Below you will find 11 crystals of space group Cm. Their density and Poisson's ratio were computed with MACE-MPA-0 in MACE 0.3.16.

| crystal | density (g/cm³) | Poisson's ratio |
|---|---|---|
| YSc3Ga2N6 | 4.46 | 0.328 |
| Ba3SrCu4O8 | 5.56 | 0.307 |
| TaNb3N4O4 | 5.71 | 0.365 |
| CaMgMn3O8 | 4.01 | 0.315 |
| BaSr3Hg2Bi4 | 7.18 | 0.350 |
| Zn2Al3GaO8 | 4.68 | 0.334 |
| TaNbP2 | 9.01 | 0.256 |
| GaIn2Sb3 | 5.43 | 0.301 |
| Hf2Ti2NbN5 | 9.47 | 0.306 |
| Si5Ge6Sn | 4.22 | 0.280 |
| Al4B2O | 2.35 | 0.334 |

Among these crystals, TaNb3N4O4 has the highest Poisson's ratio (0.365) and TaNbP2 the lowest (0.256). In this table there is no clear relation between Poisson's ratio and density. Compare Ba3SrCu4O8 and Hf2Ti2NbN5. Their Poisson's ratio is close (0.307 versus 0.306), while their density is not (5.56 g/cm³ versus 9.47 g/cm³). The mean Poisson's ratio is 0.331 for the 5 crystals that contain oxygen and 0.303 for all others.